## Computed values for crystals of three elements: formation energy and volume per atom

Calculated with LDA in VASP, the formation energy and volume per atom of 9 crystals of three elements are set out below. Mean atomic masses are taken from the formulae and do not come from the calculations. LDA usually gives volumes slightly smaller than measured ones, and so densities slightly too high.

| crystal | structure | formation energy (eV/atom) | volume per atom (Å³) | mean atomic mass (u) |
|---|---|---|---|---|
| Hg3TeS2 | I4/mmm | −0.09 | 22.35 | 132.25 |
| W2TeS3 | P-3m1 | −0.73 | 18.83 | 98.58 |
| Zr3MoN2 | Imm2 | −1.29 | 14.71 | 66.27 |
| Ni3PdSi4 | Pm | −0.59 | 12.31 | 49.35 |
| AlCu6Ir | R-3m | 0.01 | 11.76 | 75.06 |
| Mg3Zn5O8 | Amm2 | −2.19 | 11.45 | 32.99 |
| LiTaO3 | C2/m | −2.98 | 11.45 | 47.18 |
| Ta3MoC4 | Pm-3m | −0.47 | 10.64 | 85.86 |
| TaV4C5 | I4/mmm | −0.50 | 9.16 | 44.48 |

At 22.35 Å³, the volume per atom of Hg3TeS2 is the largest in the table. The volume per atom of TaV4C5, at 9.16 Å³, is the smallest. On the whole, a larger volume per atom goes with a higher mean atomic mass. Ni3PdSi4 is an exception: its volume per atom is larger than that of Ta3MoC4 (12.31 Å³ against 10.64 Å³), yet its mean atomic mass is lower (49.35 u against 85.86 u). For the 3 crystals that contain tantalum, the volume per atom averages 10.42 Å³. The remaining entries average 15.23 Å³.